## Point defects in crystals that contain nitrogen and their maximum atomic spin moment and gap between filled and empty levels

Below you'll find the maximum atomic spin moment and gap between filled and empty levels of 9 point defects in crystals that contain nitrogen. Everything was calculated in CP2K at the PBE level. Before any of this, the crystal structures were relaxed using PBEsol.

| crystal | crystal structure | defect | max. spin moment of an atom (μB) | gap between filled and empty levels (eV) |
|---|---|---|---|---|
| AlGaIn2N4 | I-4 | Al vacancy, cell of 31 atoms | 0.73 | 0.1 |
| Si3N4 | P6_3/m | N vacancy (site 1 of 2), cell of 27 atoms | 0.27 | 0.0 |
| Si2GeN4 | Cc | Cr-doped, cell of 28 atoms | 1.89 | 1.0 |
| Al5InN6 | Cm | Al vacancy (site 3 of 5), cell of 23 atoms | 0.76 | 0.0 |
| Ge3N4 | P6_3/m | 12.5% C | 0.83 | 0.2 |
| Sc3AlN4 | R-3m | Hg-doped, cell of 32 atoms | 0.13 | 0.0 |
| Si3Ge3N8 | P-6 | 12.5% C | 0.86 | 0.3 |
| MgZnSi2N4 | P2_1 | N vacancy (site 4 of 4), cell of 31 atoms | 0.35 | 0.5 |
| AlN | wurtzite | Al interstitial, cell of 49 atoms | 0.30 | 0.1 |

Averaged over the 3 crystals that contain germanium, gap between filled and empty levels comes to 0.5 eV. For all the others it's 0.1 eV. In most cases, a crystal with a larger gap between filled and empty levels also has a larger maximum atomic spin moment. It doesn't hold for the Al interstitial in AlN compared with the Al vacancy in Al5InN6. Its gap between filled and empty levels is larger (0.1 eV against 0.0 eV), yet its maximum atomic spin moment, at 0.30 μB, is smaller than that of the Al vacancy in Al5InN6, at 0.76 μB.